### Crystals that contain hafnium compared by band gaps

For 9 crystals that contain hafnium, the band gaps below were calculated with LDA in FLEUR MaX-R8.1. Structures: relaxed with r2SCAN+D3(BJ) before the calculations reported here. Unlike the other columns, the mean atomic mass comes from the formula, not from the calculations. Band gaps calculated with LDA are usually smaller than measured ones. Calculations of this kind do not establish that all these crystals can be made, and some are known only on paper.

| crystal | structure | mean atomic mass (u) | band gap (eV) |
|---|---|---|---|
| HfS2 | CdI2 type | 80.9 | 0.86 |
| HfSeS | C2/m | 96.5 | 0.42 |
| ZrHf2TiSe8 | P-3m1 | 94.0 | 0.00 |
| ZrHfTaNbSe8 | P2/m | 97.9 | 0.00 |
| ZrHfSe2S2 | P3m1 | 82.0 | 0.51 |
| Hf2NbTe6 | P-31m | 135.1 | 0.00 |
| HfPtS4 | P2/m | 83.6 | 0.65 |
| Hf2TiS6 | C2/m | 66.4 | 0.34 |
| HfTe2 | R-3m | 144.6 | 0.00 |

Averaged over the 5 crystals that contain sulfur, the band gap is 0.56 eV, against 0.00 eV for the others. Where the band gap is larger, the mean atomic mass tends to be lower. Compare HfPtS4 and Hf2TiS6: HfPtS4 has the larger band gap (0.65 eV, 0.34 eV), but the higher mean atomic mass (83.6 u, 66.4 u).